**Computed change in volume per atom and distance to the site's neighbours of point defects in crystals that contain copper**

We report the change in volume per atom and distance to the site's neighbours of 9 point defects in crystals that contain copper. Each value was calculated with PBE, as implemented in VASP.

\begin{tabular}{lrrrr}
\hline
crystal & crystal structure & defect & change in volume (\%) & mean distance to neighbours (Å) \\
\hline
InTlCu2Se4 & I-4 & Pt-doped, cell of 32 atoms & 1.09 & 2.4726 \\
Cu2SeO & P-4m2 & 12.5\% H, −1.6\% biaxial strain in the (001) plane & -0.28 & 1.7902 \\
Al4Cu & I4/mmm & Fe-doped, cell of 25 atoms & -1.15 & 2.6338 \\
Cu & fcc & Au-doped, cell of 27 atoms & 2.08 & 2.6321 \\
CuTe2 & Pa-3 & Ag-doped, cell of 24 atoms & 2.21 & 2.9172 \\
Al2CuIr & Pmmm & 12.5\% Si, −3\% biaxial strain in the (100) plane & 1.72 & 2.7629 \\
InCuSe2 & I-42d & 25\% Sn & 1.63 & 2.7651 \\
CuInS2 & I-42d & Pb-doped, cell of 32 atoms & 1.62 & 2.7290 \\
Sr2CuO3 & Immm & 25\% Y & -1.31 & 2.5036 \\
\hline
\end{tabular}

- A larger distance to the site's neighbours is, in most cases, accompanied by a larger change in volume per atom.
- Compared with Pt-doped InTlCu2Se4, Fe-doped Al4Cu has a larger distance to the site's neighbours (2.6338 Å against 2.4726 Å) but a smaller change in volume per atom (-1.15 % against 1.09 %), contrary to the trend.
- Although their distance to the site's neighbours is almost equal, at 2.6338 Å for Fe-doped Al4Cu and 2.6321 Å for Au-doped Cu, the two differ clearly in change in volume per atom: -1.15 % against 2.08 %.
- Separating the 3 crystals that contain selenium from the rest gives a mean distance to the site's neighbours of 2.3426 Å for this group and 2.6964 Å for the remainder.
- Ag-doped CuTe2 has the largest distance to the site's neighbours in the table, and Cu2SeO with 12.5% H has the smallest distance to the site's neighbours.